Below are formation energy, mean nearest-neighbour distance and net spin moment per atom of 14 crystals that contain iron. They come from r2SCAN+rVV10 calculations run in VASP 6.6.1.

```
crystal	structure	formation energy (eV/atom)	mean nearest-neighbour distance (Å)	net moment per atom (μB)
MnFe3	Cu3Au type	0.13	2.62	3.02
FeCo	CsCl type	-0.23	2.45	2.40
FeO	rock salt	-1.31	2.13	2.00
FeSe	rock salt	-0.06	2.61	1.95
FeNi	WC type	0.01	2.49	1.69
FeCoNi2	Heusler	0.07	2.44	1.59
FeNi2Pt	Pmmm	-0.14	2.51	1.24
VFeO3	R3c	-2.16	1.94	1.16
Ga2Fe2Se5	P-3m1	-0.44	2.45	0.89
Ga2Fe2Te5	P-3m1	-0.12	2.66	0.81
Lu2Al3Fe	R-3m	-0.45	2.80	0.42
BiFeO3	P4mm	-1.55	1.98	0.00
LaFeO3	P4mm	-2.84	2.07	0.00
ScFeO3	P4mm	-2.53	1.93	0.00
```

Lu2Al3Fe has the largest mean nearest-neighbour distance in the table, at 2.80 Å. ScFeO3 has the smallest, at 1.93 Å. As a tendency, a higher formation energy goes with a larger mean nearest-neighbour distance. One exception involves FeCoNi2 and Lu2Al3Fe. Of the two, FeCoNi2 has the higher formation energy, 0.07 eV/atom to -0.45 eV/atom. Its mean nearest-neighbour distance, at 2.44 Å, is smaller than the 2.80 Å of Lu2Al3Fe.